Table of band gaps for crystals of space group P-6m2 that contain tellurium

Using GPAW with GLLB-SC, I obtained the band gaps of 7 crystals of space group P-6m2 that contain tellurium, listed in the table below. I took the geometries from a prior relaxation with PBE+D3(BJ). Note on the mean atomic mass: it follows from the formula and does not depend on the calculations.

| crystal | band gap (eV) | mean atomic mass (u) |
|---|---|---|
| InTe | 0.540 | 121.21 |
| WMoTe4 | 0.974 | 131.70 |
| GaTe | 0.526 | 98.66 |
| W2TeSe3 | 0.901 | 122.03 |
| Ga2TeSe | 0.502 | 86.50 |
| MoTeSe | 0.682 | 100.84 |
| WTeSe | 0.957 | 130.14 |

Looking at the mean atomic masses and band gaps together, a higher mean atomic mass is mostly accompanied by a larger band gap. For InTe and MoTeSe, the trend is reversed: InTe has the higher mean atomic mass of the two (121.21 u and 100.84 u), but the band gap of InTe (0.540 eV) is smaller than that of MoTeSe (0.682 eV). The mean atomic mass of InTe (121.21 u) is close to that of W2TeSe3 (122.03 u), whereas the band gap is 0.540 eV for InTe and 0.901 eV for W2TeSe3.